Listed here are the maximum gap near the Fermi level and maximum shift of a host atom of 6 point defects in crystals that contain tellurium. All values were obtained from PBEsol calculations run in CP2K.

\begin{tabular}{lrrrr}
\hline
crystal & crystal structure & defect & max. gap near the Fermi level (eV) & max. shift of a host atom (Å) \\
\hline
GeTe & – & Te-on-Ge antisite, sheet, cell of 36 atoms & 0.342 & 0.173 \\
Ge4Te3S & Pm & Ge vacancy (next to 2 S and 2 Te), cell of 31 atoms & 0.213 & 0.539 \\
Bi2TeSe2 & – & Se-on-Te antisite, sheet, cell of 35 atoms & 0.943 & 0.104 \\
Ge3TeSeS & P3m1 & Se vacancy, cell of 23 atoms & 0.270 & 0.710 \\
PbTe & rock salt & Li interstitial, cell of 33 atoms & 0.494 & 0.277 \\
Ge3PbTe4 & Cm & Ge-on-Te antisite (site 3 of 3), cell of 24 atoms & 0.249 & 0.318 \\
\hline
\end{tabular}

A larger maximum gap near the Fermi level mostly goes together with a smaller maximum shift of a host atom in this table. An exception is found for the Se vacancy in Ge3TeSeS and the Ge vacancy in Ge4Te3S: the Se vacancy in Ge3TeSeS has the larger maximum gap near the Fermi level of the two (0.270 eV against 0.213 eV), yet its maximum shift of a host atom is larger (0.710 Å against 0.539 Å). In terms of maximum shift of a host atom, the Se vacancy in Ge3TeSeS comes out on top with 0.710 Å, and the Se-on-Te antisite in Bi2TeSe2 at the bottom with 0.104 Å.